Below are the density of states near the Fermi level, outward shift of the neighbours and maximum shift of a host atom of 9 point defects in crystals that contain zirconium. All values were calculated at the PBEsol level with VASP.

```
crystal,crystal structure,defect,DOS within 0.4 eV of the Fermi level (states/eV per atom),mean outward shift of neighbours (Å),max. shift of a host atom (Å)
ZrHf,R-3m,"Hf-on-Zr antisite, cell of 32 atoms",1.406,-0.013,0.014
Zr3Au,Pm-3n,"Au vacancy, cell of 31 atoms",1.085,0.033,0.033
ZrCu5,F-43m,"Zr vacancy, cell of 23 atoms",0.467,-0.005,0.041
ZrHf4CN4,R3m,"N vacancy (site 3 of 4), cell of 29 atoms",0.289,0.059,0.064
ZrHf3C2N2,Pm,"N vacancy (next to 4 Hf and 2 Zr), cell of 31 atoms",0.233,0.061,0.080
ZrHfN2,P-3m1,"Hf vacancy (site 2 of 2), cell of 35 atoms",0.276,0.080,0.082
ZrHfTiN3,P3m1,"Ti vacancy, cell of 23 atoms",0.296,0.089,0.094
ZrTi3Si8,Cm,"Si-on-Ti antisite (site 1 of 2), cell of 24 atoms",0.307,0.013,0.137
Zr3Hf3Al2N2,Amm2,"Al-on-Hf antisite (14-fold site), cell of 30 atoms",0.546,0.023,0.161
```

The density of states near the Fermi level ranges from 0.233 states/eV per atom for the N vacancy in ZrHf3C2N2 to 1.406 states/eV per atom for the Hf-on-Zr antisite in ZrHf. On the whole, the density of states near the Fermi level runs against the outward shift of the neighbours: where the outward shift of the neighbours is larger, the density of states near the Fermi level is usually lower.

This does not hold for the Au vacancy in Zr3Au and the Zr vacancy in ZrCu5. Although the outward shift of the neighbours of the Au vacancy in Zr3Au is larger (0.033 Å compared with -0.005 Å), its density of states near the Fermi level is higher (1.085 states/eV per atom compared with 0.467 states/eV per atom). The Ti vacancy in ZrHfTiN3 and the N vacancy in ZrHf3C2N2 do not follow the tendency either. For the Ti vacancy in ZrHfTiN3 the outward shift of the neighbours is larger (0.089 Å, as opposed to 0.061 Å for the N vacancy in ZrHf3C2N2), whereas its density of states near the Fermi level is higher, 0.296 states/eV per atom compared with 0.233 states/eV per atom.